Computed density of states near the Fermi level, formation energy and volume per atom across crystals that contain lead

This table brings together the density of states near the Fermi level, formation energy and volume per atom of 9 crystals that contain lead. The numbers come from calculations with vdW-DF-cx in VASP 6.6.1. The mean atomic mass listed for each crystal is fixed by its formula and is not an outcome of the calculations.

```
crystal,structure,DOS within 0.2 eV of the Fermi level (states/eV per atom),formation energy (eV/atom),mean atomic mass (u),volume per atom (Å³)
Hg2PbP2,P-4m2,0.47,0.29,134,23.091
Cd2PbP2,P-4m2,0.46,0.14,99,22.859
Zn2PbP2,P-4m2,0.45,0.09,80,19.404
BaMn2Pb2,I4/mmm,0.41,0.06,132,26.186
Li2PbBiN,P4mm,0.12,-0.03,89,19.202
Li2PbBiSb,P4mm,0.44,-0.09,110,28.371
Li2PbBiP,P4mm,0.41,-0.15,92,24.354
Mg2PbP2,P-4m2,0.43,-0.28,64,21.766
CdPbS2,P4/mmm,0.15,-0.57,96,23.035
```

Crystals with a higher mean atomic mass mostly have a larger volume per atom as well, though the trend is not strict. Compare Hg2PbP2 with Li2PbBiSb: the mean atomic mass is higher for Hg2PbP2 (134 u against 110 u), while the volume per atom is smaller (23.091 Å³ against 28.371 Å³). A clean group trend shows up in Zn2PbP2 19.404 Å³, Cd2PbP2 22.859 Å³, Hg2PbP2 23.091 Å³. As one element moves down its group, the volume per atom goes up each time.